Properties of elemental crystals: density of states at the Fermi level, density of states near the Fermi level and mean nearest-neighbour distance

Using GPAW, the density of states at the Fermi level, density of states near the Fermi level and mean nearest-neighbour distance of 6 elemental crystals were calculated with PBEsol. The results are tabulated below.

| crystal | DOS at the Fermi level (states/eV per atom) | DOS within 0.2 eV of the Fermi level (states/eV per atom) | mean nearest-neighbour distance (Å) |
|---|---|---|---|
| In (bcc) | 0.46 | 0.5 | 3.212 |
| In (Pm-3m) | 0.54 | 0.5 | 2.997 |
| Ti (fcc) | 1.65 | 1.6 | 2.866 |
| W (fcc) | 1.33 | 1.3 | 2.827 |
| Sn (diamond) | 0.06 | 0.1 | 2.824 |
| Mn (fcc) | 1.44 | 1.4 | 2.453 |

The largest mean nearest-neighbour distance in the table is found for In (bcc) (3.212 Å), the smallest for Mn (2.453 Å). The mean nearest-neighbour distance and the density of states at the Fermi level do not appear to be related in any clear way here.